Each row holds one of 11 films with (11-20) faces that contain sulfur, together with its minimum direct gap and electron affinity. The values come from r2SCAN calculations run in VASP 6.6.1.

```
crystal             crystal structure    film  minimum direct gap (eV)  electron affinity (eV)
MgZn4S5(11-20)                    R3m   7.8 Å                     3.26                     3.1
ZnS(11-20)                        R3m   7.6 Å                     3.15                     3.3
KInS2(11-20)                     R-3m   7.9 Å                     3.03                     2.5
Zn2CdSeS2(11-20)                 P3m1   7.9 Å                     2.36                     3.8
CdS(11-20)                   wurtzite   8.3 Å                     2.29                     4.1
CsLuS2(11-20)                    R-3m   5.9 Å                     2.24                     1.8
BaS(11-20)                  NiAs type   6.6 Å                     1.96                     2.1
NaBiS2(11-20)                    R-3m  16.3 Å                     1.95                     3.1
CdHgSeS(11-20)                    R3m   4.2 Å                     1.84                     4.0
NaS(11-20)                   P6_3/mmc  11.2 Å                     1.62                     2.7
Cd3Hg2Se2S3(11-20)                R3m   6.4 Å                     1.53                     4.3
```

At the top end of the electron affinity range stands Cd3Hg2Se2S3(11-20) with 4.3 eV. The bottom end is CsLuS2(11-20) with 1.8 eV. In this table, minimum direct gap and electron affinity show no clear relation. Of the entries, 4 contain cadmium. Their mean electron affinity is 4.0 eV, while the remaining crystals average 2.7 eV.